The table lists the band gaps of 10 crystals of space group Cmm2, which I calculated with HSE06 in VASP. I used structures that had been relaxed beforehand with PBE. The mean atomic mass is taken from the formula and is not an output of the calculations.

```
crystal,mean atomic mass (u),band gap (eV)
SrZrAg2Te4,113,1.649
In8Te6SeS,112,0.410
ZnCd3Te2Se2,102,1.306
SrZrAg2Se4,89,1.838
Cu2Ag2SO,65,1.871
Si5GeSn2,56,0.712
Hf2SiSnO8,53,4.430
ZrHfTi2O8,41,3.760
Ti2Sn3O10,41,3.466
Sc2Al3In3N8,39,2.628
```

In general, where the band gap is larger, the mean atomic mass tends to be lower. One exception is Hf2SiSnO8: its band gap is larger than that of Sc2Al3In3N8 (4.430 eV against 2.628 eV), yet its mean atomic mass is higher (53 u against 39 u). Averaged over the 4 crystals that contain oxygen, the band gap is 3.382 eV, against 1.424 eV for the rest. At the top of the range in band gap is Hf2SiSnO8 with 4.430 eV, at the bottom In8Te6SeS with 0.410 eV.